For 9 crystals that contain chlorine, the table gives the densities of states near the Fermi level. These values come from calculations with r2SCAN, carried out in GPAW. The geometry of each crystal comes from an earlier relaxation with PBE+D3(BJ). The mean atomic mass in the table is taken from the formula rather than from the calculations.

| crystal | structure | DOS within 0.2 eV of the Fermi level (states/eV per atom) | mean atomic mass (u) |
|---|---|---|---|
| TaAsCl | R3m | 0.471 | 97.1 |
| TaSbCl | P3m1 | 0.407 | 112.7 |
| TaAsCl | P-6m2 | 0.428 | 97.1 |
| ScCuAsCl | R3m | 0.848 | 54.7 |
| Ti2As3P2Cl3 | Cm | 0.496 | 48.9 |
| WPCl | P-6m2 | 0.606 | 83.4 |
| NbSbP2Cl2 | P-6m2 | 0.448 | 57.9 |
| Ni3P3TeCl3 | R3 | 0.603 | 50.3 |
| ZrTiP2Cl2 | Pmm2 | 0.107 | 45.3 |

In this set, the density of states near the Fermi level does not follow the mean atomic mass in any recognisable way. The density of states near the Fermi level spans from 0.107 states/eV per atom for ZrTiP2Cl2 up to 0.848 states/eV per atom for ScCuAsCl.